# Calculated mean nearest-neighbour distance and density of states near the Fermi level of films that contain platinum

Calculations with PBE in SIESTA gave the mean nearest-neighbour distance and density of states near the Fermi level of 14 films that contain platinum, which are listed in the table.

```
crystal          crystal structure                     film  mean nearest-neighbour distance (Å)  DOS within 0.2 eV of the Fermi level (states/eV per atom)
PtIrO4(010)                   Cmmm                    6.5 Å                                1.984                                                        0.7
ScTaZnPt(110)                    –   9 Å, Ta at the surface                                2.673                                                        0.9
Pt3Ge(010)                    C2/m                   11.7 Å                                2.529                                                        0.7
PtTeS(11-20)                  P3m1                    7.7 Å                                2.466                                                        0.7
NiPt2IrSi4(110)                  –   9 Å, Ir at the surface                                2.361                                                        0.3
CoNi3PdPt(100)                   –  13 Å, Pd at the surface                                2.515                                                        1.4
Ti2ZnPt(110)                  P4mm                    9.1 Å                                2.637                                                        0.8
AuPt(101)                   P4/mmm                    3.7 Å                                2.742                                                        1.4
Pd2Pt4Mo3(001)                   –  12 Å, Pd at the surface                                2.737                                                        1.0
Ga2InPt2(0001)                   –  10 Å, In at the surface                                2.616                                                        0.4
Ni2Pt4Mo3(001)                   –  12 Å, Ni at the surface                                2.634                                                        1.1
Pd3Pt2(001)                      –  10 Å, Pt at the surface                                2.760                                                        2.2
Ga3Pt2(0001)                     –  10 Å, Ga at the surface                                2.597                                                        0.3
VPt2(001)                     Immm                   16.9 Å                                2.699                                                        1.1
```

Across the table, the mean nearest-neighbour distance ranged from 1.984 Å for PtIrO4(010) to 2.760 Å for Pd3Pt2(001). Crystals with a higher density of states near the Fermi level mostly had a larger mean nearest-neighbour distance as well.

Against this, CoNi3PdPt(100) had a higher density of states near the Fermi level than Ti2ZnPt(110) (1.4 states/eV per atom and 0.8 states/eV per atom), while its mean nearest-neighbour distance was smaller (2.515 Å and 2.637 Å). Likewise, PtIrO4(010) showed the higher density of states near the Fermi level (0.7 states/eV per atom, compared with 0.3 states/eV per atom for Ga3Pt2(0001)), while its mean nearest-neighbour distance was smaller (1.984 Å, compared with 2.597 Å).